Calculations with TPSS in VASP gave the Fermi velocity and degree of spin polarisation near the Fermi level of 11 crystals of two elements shown in the table. Mean atomic mass is derived from the formula, not from the calculations.

| crystal | mean Fermi velocity (×10⁵ m/s) | mean atomic mass (u) | degree of spin polarisation (%) |
|---|---|---|---|
| MnCo (CsCl type) | 3.198 | 57 | 81 |
| ErP (rock salt) | 0.588 | 99 | 95 |
| CoCu (Cmmm) | 3.893 | 61 | 62 |
| MnPt3 (Cu3Au type) | 4.170 | 160 | 21 |
| NiPt2 (fluorite) | 2.383 | 150 | 41 |
| MnZn3 (Cu3Au type) | 5.023 | 63 | 29 |
| TbSe (rock salt) | 0.829 | 119 | 90 |
| IrRu (CsCl type) | 4.224 | 147 | 9 |
| TiN (WC type) | 2.739 | 31 | 34 |
| PrO (rock salt) | 1.172 | 78 | 85 |
| TiAg3 (Cu3Au type) | 2.456 | 93 | 55 |

The highest degree of spin polarisation near the Fermi level in the table is that of ErP (95 %), the lowest that of IrRu (9 %). Fermi velocity and degree of spin polarisation near the Fermi level tend to move in opposite directions across the table. One exception: Fermi velocity is 3.198 ×10⁵ m/s for MnCo and 2.383 ×10⁵ m/s for NiPt2, while degree of spin polarisation near the Fermi level is 81 % for MnCo and 41 % for NiPt2, so the degree of spin polarisation near the Fermi level of MnCo is higher despite its higher Fermi velocity.